### Calculated elastic constant C12, Poisson's ratio and estimated Vickers hardness of crystals of space group P6_3mc

For 8 crystals of space group P6_3mc, this entry gives elastic constant C12, Poisson's ratio and estimated Vickers hardness as obtained from PBEsol calculations in the unnamed code.

```
crystal    C12 (GPa)  Poisson's ratio  estimated Vickers hardness (GPa)
AlGaInSb3      34.96            0.284                               3.7
Ga2InAs3       42.42            0.269                               5.2
AlGaInAs3      44.58            0.278                               5.1
Ga2InP3        49.54            0.264                               6.5
GeSn2C         51.21            0.309                               4.8
AlGaInP3       53.11            0.277                               6.2
Ga2InN3       110.22            0.289                              12.2
AlGaInN3      112.84            0.288                              12.5
```

Between AlGaInSb3, at 34.96 GPa, and AlGaInN3, at 112.84 GPa, lie all other elastic constants C12 of the table. The elastic constant C12 and the estimated Vickers hardness mostly rise together in this table. Compared with Ga2InAs3, GeSn2C has a higher elastic constant C12, 51.21 GPa against 42.42 GPa. Even so, its estimated Vickers hardness of 4.8 GPa is lower than that of Ga2InAs3, 5.2 GPa.